Density of states near the Fermi level, distance to the site's neighbours and change in volume per atom in point defects in crystals that contain silicon

The table lists the density of states near the Fermi level, distance to the site's neighbours and change in volume per atom of 10 point defects in crystals that contain silicon, all calculated with PBEsol in VASP 6.6.1.

| crystal | crystal structure | defect | DOS within 0.4 eV of the Fermi level (states/eV per atom) | mean distance to neighbours (Å) | change in volume (%) |
|---|---|---|---|---|---|
| CoPdSi | P-62m | As-doped, cell of 27 atoms | 0.81 | 2.3914 | 0.8 |
| CaSi2 | R-3m | As-doped, cell of 24 atoms | 0.23 | 2.4434 | 0.6 |
| VSiC2 | P3m1 | 25% Bi | 0.29 | 2.4493 | 13.4 |
| CoNi2PtSi4 | P2_1/m | 12.5% Zn | 0.33 | 2.5304 | 0.5 |
| CoNiSi2 | Pmn2_1 | 25% Sb, −1.5% biaxial strain in the (100) plane | 0.34 | 2.5690 | 9.0 |
| ZrTi2PdSi4 | Pm | 6.25% Ge | 0.48 | 2.6398 | 0.6 |
| ZrCuSiAs | P4/nmm | 12.5% Ni | 0.26 | 2.6529 | −0.8 |
| PdPtIr2Si4 | Pm | 6.25% In | 0.18 | 2.6981 | 1.8 |
| ZrPt3Si4 | Pm | Ta-doped, −3% biaxial strain in the (001) plane, cell of 32 atoms | 0.45 | 2.7152 | −0.6 |
| NiSi | P2_13 | 25% Bi | 0.46 | 2.7451 | 20.5 |

Of all entries, As-doped CoPdSi shows the highest density of states near the Fermi level (0.81 states/eV per atom), while PdPtIr2Si4 with 6.25% In shows the lowest density of states near the Fermi level (0.18 states/eV per atom). Here the change in volume per atom gives no clear guide to the density of states near the Fermi level.